## Calculated maximum zone-centre phonon frequency without LO shift and bulk modulus of crystals that contain palladium

A table of 10 crystals that contain palladium is given below, with the maximum zone-centre phonon frequency without LO shift and bulk modulus of each. These quantities were computed with r2SCAN, and GPAW 26.7.0 was used for the calculations.

```
crystal               max. phonon at Γ, no LO shift (cm⁻¹)  bulk modulus (GPa)
LiPd2Ge (Heusler)                                      394                 135
LiPd2Sn (Heusler)                                      339                 117
Mg2Pd (antifluorite)                                   265                  63
CaPd2 (cubic Laves)                                    253                 105
MgPd (CsCl type)                                       240                 102
AlPd (CsCl type)                                       238                 171
SrPd2 (cubic Laves)                                    214                  91
YPd3 (Cu3Au type)                                      184                 138
PdTe (NiAs type)                                       169                 105
YPdBi (half-Heusler)                                   160                  87
```

Of all crystals in the table, LiPd2Ge has the highest maximum zone-centre phonon frequency without LO shift, 394 cm⁻¹, while YPdBi has the lowest maximum zone-centre phonon frequency without LO shift, 160 cm⁻¹. A clear link between bulk modulus and maximum zone-centre phonon frequency without LO shift is not apparent in this set of crystals.